# Calculated Fermi velocity and density of states near the Fermi level for crystals of two elements

Below are 12 crystals of two elements with their Fermi velocity and density of states near the Fermi level, all computed at the vdW-DF-C09 level using SIESTA. Geometries were relaxed with PBEsol before the runs reported here.

| crystal | structure | mean Fermi velocity (×10⁵ m/s) | DOS within 0.2 eV of the Fermi level (states/eV per atom) |
|---|---|---|---|
| TiCo | WC type | 2.25 | 1.335 |
| Ti3Co | P4/mmm | 2.24 | 1.237 |
| CoCu | R-3m | 3.27 | 1.032 |
| RuRe | R-3m | 5.68 | 0.984 |
| FePd | R-3m | 3.93 | 0.829 |
| MnPt3 | Cu3Au type | 4.06 | 0.817 |
| GaFe3 | Fm-3m | 2.61 | 0.810 |
| ReW3 | R-3m | 6.65 | 0.706 |
| Ga3Co | P4/mmm | 5.92 | 0.509 |
| NbNi3 | I4/mmm | 4.02 | 0.421 |
| MoP | WC type | 6.35 | 0.380 |
| TaC | rock salt | 9.67 | 0.310 |

Of all entries, TiCo has the highest density of states near the Fermi level, at 1.335 states/eV per atom, and TaC the lowest, at 0.310 states/eV per atom. Broadly, a higher Fermi velocity goes with a lower density of states near the Fermi level in this set. RuRe runs against this trend: its Fermi velocity is higher than that of GaFe3 (5.68 ×10⁵ m/s against 2.61 ×10⁵ m/s), yet its density of states near the Fermi level, at 0.984 states/eV per atom, is higher than the 0.810 states/eV per atom of GaFe3. For the 4 crystals that contain cobalt, the mean density of states near the Fermi level is 1.028 states/eV per atom, compared with 0.657 states/eV per atom for all other entries.